## Density of states near the Fermi level, lattice parameter a and density of crystals of the CsCl type that contain zinc

The table below lists density of states near the Fermi level, lattice parameter a and density for 6 crystals of the CsCl type that contain zinc. All values are calculated, using WC in SIESTA 5.4.2.

```
crystal  DOS within 0.2 eV of the Fermi level (states/eV per atom)  a (Å)  density (g/cm³)
YZn                                                            1.1   3.51            5.912
MnZn                                                           0.5   2.94            7.871
ZnNi                                                           0.6   2.84            8.953
ZnAu                                                           0.2   3.14           14.085
ZnCu                                                           0.2   2.90            8.739
LaZn                                                           1.0   3.69            6.778
```

If you sort by density, the density of states near the Fermi level mostly drops as you go. A higher density tends to mean a lower density of states near the Fermi level. ZnNi and MnZn go against this. ZnNi has the higher density of the two (8.953 g/cm³ against 7.871 g/cm³), but its density of states near the Fermi level is higher: 0.6 states/eV per atom against 0.5 states/eV per atom.